**Computed shear modulus and density for crystals that contain mercury**

Below are 10 crystals that contain mercury. For each one the table gives the shear modulus and density, as calculated with PBEsol in VASP 6.6.1.

| crystal | structure | shear modulus (GPa) | density (g/cm³) |
|---|---|---|---|
| ZnHgS2 | P3m1 | 22.31 | 6.2 |
| GaAgHg2SeS3 | Cm | 17.63 | 6.5 |
| AlHgAsSe | R3m | 25.31 | 6.2 |
| Ga2Hg | antifluorite | 3.17 | 8.6 |
| ZnCdHgTe3 | Imm2 | 16.45 | 6.6 |
| Cd5HgSe6 | P31m | 14.63 | 6.0 |
| LaTlHg2 | Heusler | 14.46 | 12.1 |
| MgHgSn2As4 | I-4 | 22.03 | 5.7 |
| Hg3TeS2 | P3m1 | 13.62 | 7.7 |
| Hg4TeSe2S | P-42m | 12.97 | 7.9 |

There is a general tendency for the shear modulus to be lower in crystals whose density is higher. Exceptions exist. For GaAgHg2SeS3, the density is 6.5 g/cm³ and the shear modulus 17.63 GPa, for Cd5HgSe6 they are 6.0 g/cm³ and 14.63 GPa, so the density of GaAgHg2SeS3 is higher while its shear modulus is higher.